Each row of the table is one of 12 films with (11-20) faces. The columns give mean nearest-neighbour distance and ionisation energy, calculated with PBE and the program GPAW.

```json
[
  {"crystal": "Rb2PtC2(11-20)", "crystal structure": "P-3m1", "film": "5.5 Å", "mean nearest-neighbour distance (Å)": 2.09, "ionisation energy (eV)": 1.188},
  {"crystal": "CaCuP(11-20)", "crystal structure": "P6_3/mmc", "film": "8.1 Å", "mean nearest-neighbour distance (Å)": 2.47, "ionisation energy (eV)": 3.676},
  {"crystal": "Li4CdP2(11-20)", "crystal structure": "R-3m", "film": "6.6 Å", "mean nearest-neighbour distance (Å)": 2.44, "ionisation energy (eV)": 4.190},
  {"crystal": "SiGePbC(11-20)", "crystal structure": "R3m", "film": "3.9 Å", "mean nearest-neighbour distance (Å)": 2.05, "ionisation energy (eV)": 4.729},
  {"crystal": "Al2CuAgO4(11-20)", "crystal structure": "P-6m2", "film": "5.8 Å", "mean nearest-neighbour distance (Å)": 1.86, "ionisation energy (eV)": 4.773},
  {"crystal": "AlBN2(11-20)", "crystal structure": "P3m1", "film": "4.3 Å", "mean nearest-neighbour distance (Å)": 1.61, "ionisation energy (eV)": 4.878},
  {"crystal": "SiC(11-20)", "crystal structure": "P-6m2", "film": "10.8 Å", "mean nearest-neighbour distance (Å)": 1.71, "ionisation energy (eV)": 5.056},
  {"crystal": "AlGaInAs3(11-20)", "crystal structure": "P3m1", "film": "6.3 Å", "mean nearest-neighbour distance (Å)": 2.51, "ionisation energy (eV)": 5.118},
  {"crystal": "ZnSiN2(11-20)", "crystal structure": "P3m1", "film": "7.7 Å", "mean nearest-neighbour distance (Å)": 1.78, "ionisation energy (eV)": 5.202},
  {"crystal": "ZnGeN2(11-20)", "crystal structure": "P3m1", "film": "8.0 Å", "mean nearest-neighbour distance (Å)": 1.88, "ionisation energy (eV)": 5.202},
  {"crystal": "Cs2GaAgCl6(11-20)", "crystal structure": "P-3m1", "film": "7.4 Å", "mean nearest-neighbour distance (Å)": 2.60, "ionisation energy (eV)": 5.611},
  {"crystal": "K2BrCl(11-20)", "crystal structure": "R-3m", "film": "9.2 Å", "mean nearest-neighbour distance (Å)": 3.12, "ionisation energy (eV)": 5.665}
]
```

Sorting by the mean nearest-neighbour distance does not put the ionisation energy in any clear order. The two quantities appear unrelated here. The largest mean nearest-neighbour distance in the table belongs to K2BrCl(11-20), at 3.12 Å. The smallest belongs to AlBN2(11-20), at 1.61 Å. Take Rb2PtC2(11-20) (mean nearest-neighbour distance 2.09 Å) and SiGePbC(11-20) (mean nearest-neighbour distance 2.05 Å). These values are close. The ionisation energies, 1.188 eV and 4.729 eV, are not.